Values of densities of states near the Fermi level are given for 12 crystals of space group R-3m. They were obtained from LDA calculations run in Quantum ESPRESSO. Before the calculations reported here, each structure was relaxed using rev-vdW-DF2. Mean atomic mass: computed from the formula, independent of the calculations.

```
crystal   mean atomic mass (u)  DOS within 0.2 eV of the Fermi level (states/eV per atom)
CrAlC                       30                                                       0.81
CrPC                        32                                                       0.69
Zr3Te4                     112                                                       0.76
NbPC                        45                                                       0.52
PtTe                       161                                                       0.49
SiC                         20                                                       0.14
Ga2Te2Se                    95                                                       0.42
FeCl2                       42                                                       0.82
Ge                          73                                                       0.41
CrBC                        25                                                       0.69
ZnPbO2                      76                                                       0.04
Ba2N                        96                                                       0.68
```

FeCl2 has the highest density of states near the Fermi level in the table, 0.82 states/eV per atom. The lowest is that of ZnPbO2, 0.04 states/eV per atom. Sorting by density of states near the Fermi level does not bring the values of mean atomic mass into any recognizable order. The density of states near the Fermi level of CrPC, 0.69 states/eV per atom, is close to that of Ba2N, 0.68 states/eV per atom. Their mean atomic mass differs markedly, 32 u against 96 u. For the 3 members that contain chromium, the mean density of states near the Fermi level is 0.73 states/eV per atom. For all other members it is 0.48 states/eV per atom.